Computed net spin moments per atom for crystals that contain oxygen

The table that follows gathers 14 crystals that contain oxygen together with their net spin moments per atom. The values are not measured but calculated, with TPSS as implemented in VASP. The crystal structures used here had previously been relaxed with r2SCAN. The mean atomic mass is derived from the formula of each crystal and not from the calculations.

| crystal | net moment per atom (μB) | mean atomic mass (u) |
|---|---|---|
| InCuSn2O6 (Amm2) | 0.013 | 51 |
| Ir3WO8 (Immm) | 0.022 | 74 |
| Hf3VO8 (P-4m2) | 0.083 | 60 |
| Hf2TiNbO8 (Cmm2) | 0.085 | 52 |
| SrCaZrVO6 (F-43m) | 0.100 | 37 |
| VIrO4 (Cmmm) | 0.119 | 51 |
| CuWO4 (P-1) | 0.166 | 52 |
| HfVO4 (P4/mmm) | 0.167 | 49 |
| Sr2HfFeO6 (Fm-3m) | 0.200 | 51 |
| Sr2CrO4 (I4/mmm) | 0.286 | 42 |
| Ca2TaFeO6 (P4/mmm) | 0.363 | 41 |
| Cr2TlBiO6 (Pmm2) | 0.400 | 61 |
| AlFeBi2O6 (R3) | 0.500 | 60 |
| MnCdO3 (I4/mcm) | 0.600 | 43 |

No crystal in the table exceeds MnCdO3 in net spin moment per atom (0.600 μB), and none falls below InCuSn2O6 (0.013 μB). I can see no clear relation between net spin moment per atom and mean atomic mass in this table. Among the crystals that contain iron, of which there are 3, the net spin moment per atom averages 0.354 μB, while among the rest it averages 0.186 μB.